**The product of resistivity and mean free path and basal-plane Drude plasma energy of crystals of two elements**

What follows is a table of product of resistivity and mean free path and basal-plane Drude plasma energy for 9 crystals of two elements, all of it calculated with r2SCAN in VASP. I used crystal structures that had already been relaxed with PBE.

\begin{tabular}{lrr}
\hline
crystal & resistivity × mean free path (×10⁻¹⁶ Ω m²) & basal-plane Drude plasma energy (eV) \\
\hline
WC (WC type) & 29.1 & 3.07 \\
WSi (WC type) & 18.9 & 3.39 \\
AuPd (P4/mmm) & 10.0 & 6.52 \\
AgPd (P4/mmm) & 9.9 & 6.96 \\
AgAu (P4/mmm) & 9.1 & 8.95 \\
InSn (P4/mmm) & 7.2 & 10.30 \\
PdRu (R-3m) & 4.9 & 7.40 \\
NiRh (P4/mmm) & 4.4 & 7.28 \\
PtIr (P4/mmm) & 4.1 & 8.28 \\
\hline
\end{tabular}

If I sort the table by basal-plane Drude plasma energy, InSn comes out on top at 10.30 eV and WC at the bottom at 3.07 eV. The basal-plane Drude plasma energy and the product of resistivity and mean free path largely move against each other: the higher the one, the smaller the other, as a rule. AgAu and NiRh break the pattern. With 8.95 eV, AgAu has the higher basal-plane Drude plasma energy (against 7.28 eV for NiRh), while its product of resistivity and mean free path of 9.1 ×10⁻¹⁶ Ω m² is larger than the 4.4 ×10⁻¹⁶ Ω m² of NiRh.